Calculated defect formation energy, density of states near the Fermi level and maximum shift of a host atom of helium interstitials

For 7 helium interstitials, we collect here the defect formation energy, density of states near the Fermi level and maximum shift of a host atom as obtained from PBEsol calculations carried out in the unnamed plane-wave code.

```
crystal    crystal structure                                                                     defect  defect formation energy (eV)  DOS within 0.4 eV of the Fermi level (states/eV per atom)  max. shift of a host atom (Å)
Nb3S4                 P6_3/m                                          He interstitial, cell of 29 atoms                         0.032                                                       0.39                          0.003
Rh3Si2                 P-3m1  He interstitial, −1% biaxial strain in the (0001) plane, cell of 31 atoms                         1.966                                                       0.22                          0.040
ThAu2                 P6/mmm                                          He interstitial, cell of 37 atoms                         2.126                                                       0.67                          0.344
Sc4Ir7Si6              Im-3m                                          He interstitial, cell of 35 atoms                         2.555                                                       0.41                          0.618
AgPd2Sn               P4/mmm                                          He interstitial, cell of 33 atoms                         2.895                                                       0.45                          0.230
ThLuAl6                P-6m2                                          He interstitial, cell of 25 atoms                         2.952                                                       0.40                          0.340
MoN                   P6_3mc                                          He interstitial, cell of 33 atoms                         4.432                                                       0.36                          0.126
```

Of all entries, the He interstitial in ThAu2 shows the highest density of states near the Fermi level and the He interstitial in Rh3Si2 the lowest. On the whole, the maximum shift of a host atom is larger where the density of states near the Fermi level is higher, although the trend is not strict. Among the departures from this tendency is the He interstitial in Nb3S4. Its density of states near the Fermi level of 0.39 states/eV per atom exceeds the 0.22 states/eV per atom of the He interstitial in Rh3Si2, whereas its maximum shift of a host atom (0.003 Å) is smaller than the 0.040 Å found for the He interstitial in Rh3Si2. The defects considered here are neutral, and their energies refer to atoms exchanged with the pure elements.